Crystals that contain titanium: formation energy, density and volume per atom

In this section we look at 15 crystals that contain titanium, whose formation energy, density and volume per atom were calculated with PBEsol in VASP and are given in the table below.

| crystal | structure | formation energy (eV/atom) | density (g/cm³) | volume per atom (Å³) |
|---|---|---|---|---|
| Li4ZrTi3 | I4mm | 0.1199 | 2.9 | 18.83 |
| CaTiAl2O6 | P4/mmm | -2.7393 | 4.1 | 9.53 |
| ZrTiGe2O8 | C222 | -2.4839 | 4.9 | 11.75 |
| Ti2Al5W | Pmm2 | -0.2707 | 5.6 | 15.39 |
| Zr2TiTaSi8 | P2 | -0.6334 | 5.8 | 15.12 |
| HfTi2NbO8 | Cmm2 | -3.1340 | 6.1 | 11.22 |
| TiSb | NiAs type | -0.5058 | 6.6 | 21.34 |
| Ti2MoCN2 | P-3m1 | -1.2198 | 6.6 | 9.66 |
| TiTaSi3Ge | C222 | -0.5544 | 7.4 | 14.45 |
| TiNbW2O8 | Pmmm | -2.3838 | 8.0 | 11.07 |
| Zr2TiPb3O9 | P3m1 | -2.5118 | 8.0 | 13.72 |
| Zr2HfTi2N5 | Immm | -1.9194 | 8.1 | 10.81 |
| Ti3W2Si3 | P6_3/mcm | -0.6333 | 8.3 | 14.92 |
| TiNb5W2C4 | Pm | -0.5048 | 9.7 | 13.19 |
| TiW2 | cubic Laves | 0.0492 | 13.6 | 16.93 |

The volume per atom is largest for TiSb, where it reaches 21.34 Å³, and smallest for CaTiAl2O6, where it comes to 9.53 Å³. The table suggests that the volume per atom generally follows the formation energy: crystals whose formation energy is higher mostly have a volume per atom that is larger too. Looking closely, Ti2MoCN2 and Zr2TiPb3O9 do not fit the pattern. The formation energy is -1.2198 eV/atom for Ti2MoCN2 and -2.5118 eV/atom for Zr2TiPb3O9, while the volume per atom is 9.66 Å³ for Ti2MoCN2 and 13.72 Å³ for Zr2TiPb3O9, so the volume per atom of Ti2MoCN2 is smaller. Compare TiSb with TiNb5W2C4: their formation energy is almost the same, -0.5058 eV/atom against -0.5048 eV/atom, while their volume per atom stands well apart, 21.34 Å³ against 13.19 Å³.